### Volume per atom, transverse speed of sound and formation energy of crystals that contain ruthenium

The table below lists the volume per atom, transverse speed of sound and formation energy of 15 crystals that contain ruthenium, calculated with PBE in the unnamed plane-wave code.

```
crystal             structure  volume per atom (Å³)  transverse speed of sound (km/s)  formation energy (eV/atom)
Zn2RhRu               Heusler                  13.8                               2.5                     −0.0697
BaCaRu2O6               Fm-3m                  12.6                               3.5                     −1.6898
Al6CoNi3Ru2              Cmmm                  12.5                               3.7                     −0.6593
NbRuO4                   Cmmm                  11.5                               3.6                     −1.8009
AlRu                CsCl type                  13.6                               3.7                     −0.6456
SrRuO3       cubic perovskite                  12.4                               3.6                     −1.7497
TiAlRu2               Heusler                  14.1                               3.4                     −0.7430
Sc3Ru2                 P6_3/m                  19.9                               2.3                     −0.2776
RuGe                CsCl type                  14.0                               2.6                     −0.2307
TaRuN2                  P-3m1                  10.4                               3.2                     −0.2383
AlRu4Ge3                Im-3m                  13.8                               2.8                     −0.3543
K2RuMoO6               P4/mmm                  12.2                               4.6                     −1.6403
Hf3Ru2                 P6_3/m                  19.9                               1.6                     −0.2086
NiRuSi2                  P2_1                  12.3                               3.6                     −0.5932
Al3Ru4Ge                Im-3m                  13.6                               3.5                     −0.5736
```

In the table, K2RuMoO6 has the highest transverse speed of sound and Hf3Ru2 the lowest, with values of 4.6 km/s and 1.6 km/s respectively. In most cases, a crystal with a higher formation energy has a lower transverse speed of sound, though this should be read as a tendency rather than a strict rule.

The tendency does not hold for AlRu and BaCaRu2O6. With a higher formation energy (−0.6456 eV/atom against −1.6898 eV/atom), AlRu still has a higher transverse speed of sound (3.7 km/s against 3.5 km/s). Splitting the table into the 4 crystals that contain oxygen and those that do not, we find mean values of the transverse speed of sound of 3.8 km/s and 3.0 km/s respectively.

We should keep in mind that volumes from PBE tend to be slightly larger than measured, which makes the densities slightly too low.